### Gap between filled and empty levels, substitution energy, change in volume per atom and distance to the site's neighbours of ruthenium-doped crystals

The table below lists gap between filled and empty levels, substitution energy, change in volume per atom and distance to the site's neighbours for 7 ruthenium-doped crystals, calculated with r2SCAN in the unnamed plane-wave code.

| crystal | crystal structure | defect | gap between filled and empty levels (eV) | substitution energy (eV) | change in volume (%) | mean distance to neighbours (Å) |
|---|---|---|---|---|---|---|
| PbSe | rock salt | Ru-doped, cell of 54 atoms | 0.23 | 2.988 | -1.69 | 2.63 |
| ZnTe | zinc blende | Ru-doped, cell of 32 atoms | 0.00 | 2.947 | -0.27 | 2.62 |
| Ge | diamond | Ru-doped, cell of 54 atoms | 0.14 | 1.243 | -0.35 | 2.38 |
| InAs | zinc blende | Ru-doped, cell of 32 atoms | 0.00 | 2.228 | -1.40 | 2.38 |
| Ta3N5 | Cmcm | Ru-doped, cell of 48 atoms | 0.57 | 6.037 | -0.37 | 2.06 |
| KNbO3 | Amm2 | Ru-doped, cell of 40 atoms | 1.31 | 7.070 | -1.36 | 1.98 |
| LaNbO4 | I4_1/a | Ru-doped, cell of 48 atoms | 0.41 | 8.020 | 0.01 | 1.83 |

In most pairs of crystals, the one with the higher substitution energy has the smaller distance to the site's neighbours. Compare Ru-doped PbSe and Ru-doped Ge: Ru-doped PbSe has the higher substitution energy (2.988 eV, 1.243 eV), yet its distance to the site's neighbours of 2.63 Å is larger than that of Ru-doped Ge, 2.38 Å. Of all entries, Ru-doped PbSe shows the largest distance to the site's neighbours and Ru-doped LaNbO4 the smallest: 2.63 Å against 1.83 Å. All defects are neutral, and the energies refer to exchange of atoms with the pure elements.